**Results for crystals of two elements: volume per atom and density**

The table lists volume per atom and density for 7 crystals of two elements, calculated with PBEsol in Quantum ESPRESSO. Mean atomic mass is given for reference and is fixed by the formula of each crystal.

```
crystal	structure	mean atomic mass (u)	volume per atom (Å³)	density (g/cm³)
Ge5Sn	I-4m2	80	24.680	5.40
HgSe	rock salt	140	22.695	10.23
CaGa4	Fmmm	64	19.614	5.40
Cd3P2	P4_2/nmc	80	23.243	5.70
LiPd3	Cu3Au type	82	13.936	9.72
RbBi	P4/mmm	147	35.261	6.93
GaBr3	R-3c	77	25.498	5.04
```

HgSe has the highest density, at 10.23 g/cm³. GaBr3 has the lowest, at 5.04 g/cm³. The data show a tendency for mean atomic mass to increase with density: entries with a higher density mostly have a higher mean atomic mass.

The tendency does not hold for HgSe compared with RbBi. With density values of 10.23 g/cm³ and 6.93 g/cm³, their mean atomic masses are 140 u and 147 u, so the mean atomic mass of HgSe is lower. Comparing RbBi and HgSe: RbBi has the heavier atoms but also the larger volume per atom (35.261 Å³ against 22.695 Å³). Since density is mean atomic mass divided by volume per atom, the volume difference decides, and RbBi is less dense.